Listed below are 12 crystals with the rock-salt structure together with their volume per atom, density and Fermi velocity, as calculated with LAK using VASP.

```
crystal  volume per atom (Å³)  density (g/cm³)  mean Fermi velocity (×10⁵ m/s)
EuO                    16.756            8.323                            1.37
CeN                    16.611            7.704                            2.11
NbC                    11.485            7.585                            8.41
TiN                     9.759            5.264                            7.19
YSe                    24.770            5.627                            8.47
YS                     21.763            4.615                            8.84
YTe                    30.506            5.893                            7.91
VC                      9.111            5.737                            4.87
LaTe                   35.940            6.157                            6.59
PtSb                   21.941           11.989                           12.00
ZrN                    12.394            7.049                           10.23
BiTe                   36.413            7.675                           11.74
```

With 11.989 g/cm³, the density of PtSb is the highest in the table. That of YS, 4.615 g/cm³, is the lowest. The volume per atom and the density show no clear relation in this table.

The mean atomic mass in u, divided by the volume per atom in Å³ and multiplied by 1.6605, gives the density in g/cm³. A mean density of 5.378 g/cm³ is found for the 3 crystals that contain yttrium, compared with 7.498 g/cm³ for the rest.